### Point defects in crystals that contain tin, computed maximum shift of a host atom and defect formation energy

For 9 point defects in crystals that contain tin, maximum shift of a host atom and defect formation energy were computed. The method was PBEsol, and the program was VASP. The table shows the results.

```
crystal	crystal structure	defect	max. shift of a host atom (Å)	defect formation energy (eV)
SiGe5Sn2	R3m	Ge-on-Sn antisite (next to 4 Ge), cell of 32 atoms	0.130	-0.1
SnS2	Fd-3m	H interstitial, cell of 25 atoms	0.177	0.5
Si2Sn	I4/mmm	Si vacancy, cell of 26 atoms	0.369	0.6
Cu2ZnSnS4	I-4	Cu vacancy (site 2 of 2), cell of 31 atoms	0.082	0.9
Si3Sn	Cmcm	Si vacancy (next to 2 Si and 2 Sn), cell of 31 atoms	0.459	2.0
TiSnPb2O6	I4mm	O vacancy (site 2 of 3), cell of 29 atoms	0.631	3.1
Ba2TiSnO6	Amm2	O vacancy (next to 2 Sn), cell of 29 atoms	0.191	4.1
Mg2SiSnN4	I-4	Sn-on-Mg antisite (site 1 of 2), cell of 32 atoms	0.415	4.5
Si4SnC5	R3m	Cu interstitial, cell of 41 atoms	0.125	4.8
```

The O vacancy in TiSnPb2O6 has the largest maximum shift of a host atom in the table, 0.631 Å. The smallest maximum shift of a host atom belongs to the Cu vacancy in Cu2ZnSnS4, with 0.082 Å. In this table, the maximum shift of a host atom does not follow the defect formation energy in any clear way. Conditions: neutral defects, with atoms exchanged with the pure elements.